Here, 17 crystals that contain oxygen are listed with their formation energy, minimum direct gap and density. Each value was computed with PBEsol in the unnamed plane-wave code.

| crystal | structure | formation energy (eV/atom) | minimum direct gap (eV) | density (g/cm³) |
|---|---|---|---|---|
| Ba2CaZr3O9 | P-3m1 | -3.313 | 3.426 | 5.657 |
| LaScAl2O6 | I-42m | -3.275 | 3.098 | 5.488 |
| Sr2ZrGeO6 | Fm-3m | -2.887 | 4.300 | 5.845 |
| ZrSiO4 | P-3m1 | -2.864 | 4.060 | 2.257 |
| SiO2 | P6_322 | -2.849 | 5.593 | 2.093 |
| SiO2 | P6_422 | -2.845 | 5.733 | 2.409 |
| BaSrHfPbO6 | Pmm2 | -2.559 | 1.917 | 7.975 |
| ZrHfSn2O6 | R3m | -2.541 | 2.668 | 6.987 |
| AlGaO3 | Cc | -2.397 | 3.308 | 3.469 |
| Ba4CdO5 | I4/m | -2.242 | 2.113 | 6.484 |
| BaCaSn2O6 | Amm2 | -2.240 | 1.893 | 6.241 |
| Mg3Zn2O5 | I4/mmm | -2.206 | 3.148 | 4.956 |
| HfGe3O8 | Immm | -2.114 | 1.592 | 7.072 |
| ZnGa2O4 | spinel | -1.860 | 2.695 | 6.157 |
| CrWMoTeO12 | P4 | -1.568 | 0.200 | 5.371 |
| InNi2PO6 | R3 | -1.337 | 1.016 | 6.206 |
| SnTeO4 | Pnma | -0.918 | 1.569 | 4.894 |

When the minimum direct gap is larger, the formation energy is usually lower. Comparing Mg3Zn2O5 and BaSrHfPbO6 shows an exception. The minimum direct gap is larger for Mg3Zn2O5 (3.148 eV) than for BaSrHfPbO6 (1.917 eV). The formation energy, however, is higher for Mg3Zn2O5 (-2.206 eV/atom) than for BaSrHfPbO6 (-2.559 eV/atom). Among these crystals, the minimum direct gap is largest for SiO2 (P6_422), with 5.733 eV. It is smallest for CrWMoTeO12, with 0.200 eV.